### Density and volume per atom of crystals that contain oxygen

Calculations with PET-OMat-S in UPET supply the density and volume per atom of 15 crystals that contain oxygen, which the following table sets side by side. The formula alone fixes the mean atomic mass, so this column is not a computed result.

| crystal | density (g/cm³) | mean atomic mass (u) | volume per atom (Å³) |
|---|---|---|---|
| LuYO3 (P3m1) | 7.8 | 62 | 13.21 |
| Sr2ZrHfO6 (Pmm2) | 6.2 | 54 | 14.40 |
| CaHfO3 (Pnma) | 6.9 | 53 | 12.91 |
| Zr3HfO8 (Cmmm) | 7.2 | 48 | 11.09 |
| BaEuTi2O6 (P4/mmm) | 6.3 | 48 | 12.65 |
| Sr2ZrRuO6 (C2/m) | 5.8 | 46 | 13.30 |
| NaNdZr2O6 (Fm-3m) | 5.2 | 45 | 14.11 |
| Zn3SO2 (Cmc2_1) | 4.9 | 43 | 14.59 |
| Y2WSiO8 (I-4) | 6.0 | 43 | 11.91 |
| Ba2CoSi2O7 (P-42_1m) | 4.4 | 42 | 15.77 |
| SrSc2NbO6 (R32) | 4.6 | 37 | 13.20 |
| SnSiO4 (C222_1) | 3.4 | 35 | 17.36 |
| Ti2NbMoO8 (C222) | 4.4 | 34 | 12.89 |
| TiMnO3 (R3c) | 4.5 | 30 | 11.14 |
| SiGeN2O (P2_1) | 3.7 | 29 | 13.17 |

No crystal here has a density above that of LuYO3, 7.8 g/cm³, and none falls below that of SnSiO4, 3.4 g/cm³. Where the mean atomic mass is higher, the density tends to be higher too. With a mean atomic mass of 54 u, Sr2ZrHfO6 outranks Zr3HfO8 at 48 u. Its density, however, comes out lower: 6.2 g/cm³ for Sr2ZrHfO6 against 7.2 g/cm³ for Zr3HfO8. Why is Sr2ZrHfO6 less dense than Zr3HfO8 when its atoms are heavier? Its volume per atom of 14.40 Å³ exceeds the 11.09 Å³ of Zr3HfO8, and since density is mean atomic mass divided by volume per atom, this accounts for it. The mean density reaches 6.8 g/cm³ in the 3 crystals that contain hafnium and 5.1 g/cm³ in the remaining crystals.